Volume per atom, effective electron mass, band gap and formation energy for a set of crystals that contain sulfur

I run PBEsol calculations in VASP for 6 crystals that contain sulfur, and the table shows the resulting volume per atom, effective electron mass, band gap and formation energy.

```
crystal            volume per atom (Å³)  electron mass (mₑ)  band gap (eV)  formation energy (eV/atom)
Mg4TeSeS2 (Pm)                     25.8                 0.2           1.70                       -1.19
KInP2S7 (C2)                       24.7                 1.3           2.08                       -0.54
NaBiS2 (Cmmm)                      23.3                 0.1           0.97                       -0.77
BaPtS3 (P6_3/mmc)                  22.8                 0.4           0.53                       -1.05
Ga2HgS4 (Aem2)                     22.1                 0.2           1.02                       -0.55
Cu6HS2Cl (C2)                      13.7                 0.3           0.38                       -0.13
```

Crystals with a larger volume per atom mostly have a larger band gap as well, though not without exception. Against this tendency, Mg4TeSeS2 has a larger volume per atom than KInP2S7 (25.8 Å³ against 24.7 Å³) and yet a smaller band gap (1.70 eV against 2.08 eV). Mg4TeSeS2 has the largest volume per atom in the table, 25.8 Å³, and Cu6HS2Cl the smallest, 13.7 Å³.